### Calculated density and mean nearest-neighbour distance of crystals with the zinc-blende structure that contain germanium

We calculated the density and mean nearest-neighbour distance of 8 crystals with the zinc-blende structure that contain germanium. The calculations used SevenNet-l3i5 and were run in SevenNet.

| crystal | density (g/cm³) | mean nearest-neighbour distance (Å) |
|---|---|---|
| CoGe | 6.23 | 2.250 |
| NiGe | 5.93 | 2.285 |
| RhGe | 7.27 | 2.353 |
| SiGe | 3.82 | 2.422 |
| TaGe | 8.46 | 2.528 |
| TiGe | 3.87 | 2.560 |
| GeSn | 5.49 | 2.658 |
| GePb | 6.93 | 2.792 |

GePb has the largest mean nearest-neighbour distance in the table, 2.792 Å. CoGe has the smallest, 2.250 Å. Here the mean nearest-neighbour distance and the density seem unrelated. Neither tracks the other in a clear way.